The bulk modulus, minimum optical phonon frequency and Young's modulus of 13 crystals that contain hafnium were calculated with PET-OMat-S in UPET, and the results are collected in the following table. The mean atomic mass is simply obtained from the formula of each crystal, not from the calculations.

```
crystal,bulk modulus (GPa),min. optical phonon at Γ (cm⁻¹),Young's modulus (GPa),mean atomic mass (u)
HfWTe8 (P422),26.6,63.85,38,138.3
Hf4Tl3 (P6/mmm),99.4,39.56,147,189.6
HfTaGa4 (Pmmm),105.3,26.39,138,106.4
HfSiO4 (F-43m),107.7,41.89,61,45.1
Hf6TaSi7 (C2/m),118.8,59.55,108,103.5
HfAlCu2 (P4mm),123.9,117.78,123,83.1
ZrHfNi2Si4 (Pm),140.3,91.52,156,62.4
HfNiSi2 (Pmn2_1),145.6,78.78,147,73.3
HfNbO4 (Cmmm),207.6,100.45,217,55.9
HfW2 (cubic Laves),212.8,123.92,213,182.1
Hf2TiVO8 (Pmmm),215.6,-192.33,268,48.6
HfTi4CN4 (R3m),252.6,98.80,395,43.8
HfTaNb2N4 (Pmm2),314.8,133.26,414,75.2
```

The bulk modulus is highest for HfTaNb2N4, at 314.8 GPa, and lowest for HfWTe8, at 26.6 GPa. If we order the crystals by Young's modulus, the bulk modulus mostly increases along the list, so a higher Young's modulus tends to come with a higher bulk modulus. Hf4Tl3 and Hf6TaSi7 go against this tendency. Hf4Tl3 has the higher Young's modulus (147 GPa against 108 GPa), yet its bulk modulus is lower: 99.4 GPa against 118.8 GPa. When a phonon frequency in the table carries a minus sign, the mode is in fact imaginary. Such a mode indicates that the structure is unstable in the form considered here, and the entry should be read with that in mind.